Here we collect 10 crystals with the antifluorite structure. For each one the table gives the density and lattice parameter a, calculated with r2SCAN using VASP.

```json
[
  {"crystal": "Ru2P", "density (g/cm³)": 9.243, "a (Å)": 5.51},
  {"crystal": "Cu2S", "density (g/cm³)": 6.250, "a (Å)": 5.53},
  {"crystal": "Al2Pd", "density (g/cm³)": 5.187, "a (Å)": 5.90},
  {"crystal": "Ga2Pd", "density (g/cm³)": 7.868, "a (Å)": 5.92},
  {"crystal": "Cu2Te", "density (g/cm³)": 7.383, "a (Å)": 6.12},
  {"crystal": "Ca2C", "density (g/cm³)": 2.482, "a (Å)": 6.27},
  {"crystal": "Si2Sn", "density (g/cm³)": 4.184, "a (Å)": 6.52},
  {"crystal": "Al2Sn", "density (g/cm³)": 3.919, "a (Å)": 6.64},
  {"crystal": "Ca2Si", "density (g/cm³)": 1.952, "a (Å)": 7.17},
  {"crystal": "Ca2Ge", "density (g/cm³)": 2.738, "a (Å)": 7.18}
]
```

- The highest density in the table belongs to Ru2P (9.243 g/cm³). The lowest density belongs to Ca2Si (1.952 g/cm³).
- Crystals with a higher density tend to have a smaller lattice parameter a, though not in every case.
- An example that breaks the pattern: Ga2Pd (density 7.868 g/cm³, lattice parameter a 5.92 Å) and Cu2S (density 6.250 g/cm³, lattice parameter a 5.53 Å). Although the density of Ga2Pd is higher, its lattice parameter a is larger.
- Crystals that contain calcium (3 of them) have a mean density of 2.391 g/cm³, whereas the other crystals average 6.291 g/cm³.